Listed here are 13 crystals that contain yttrium together with their shear modulus and volume per atom, which were obtained from PET-OMAD-S calculations in UPET 0.3.1.

| crystal | structure | shear modulus (GPa) | volume per atom (Å³) |
|---|---|---|---|
| YSi | Cmcm | 60.9 | 21.05 |
| Y2ZnSe4 | spinel | 22.0 | 26.12 |
| YSc2In3N6 | Imm2 | 107.5 | 12.43 |
| YAg2 | I4/mmm | 34.0 | 20.47 |
| CsYTe2 | R-3m | 16.7 | 37.70 |
| YNi2Si2 | I4/mmm | 68.0 | 14.57 |
| Y2ScInN4 | P4mm | 108.7 | 13.15 |
| YGa5N6 | P-3m1 | 110.6 | 10.23 |
| Y2InN3 | Immm | 92.3 | 13.75 |
| YNbB4 | Pmmm | 183.5 | 10.26 |
| Y6ScGaN8 | C2/m | 99.5 | 13.31 |
| YSc2AlN4 | P2/m | 127.6 | 11.37 |
| Y2GaSn2Sb | Amm2 | 23.5 | 24.64 |

Moving to entries with a higher shear modulus, one usually finds that the volume per atom is smaller. An exception is YSi: its shear modulus (60.9 GPa) is higher than that of YAg2 (34.0 GPa), yet its volume per atom, 21.05 Å³, is larger than that of YAg2 (20.47 Å³). A mean shear modulus of 107.7 GPa is found for the 6 entries that contain nitrogen, while the remaining entries give 58.4 GPa.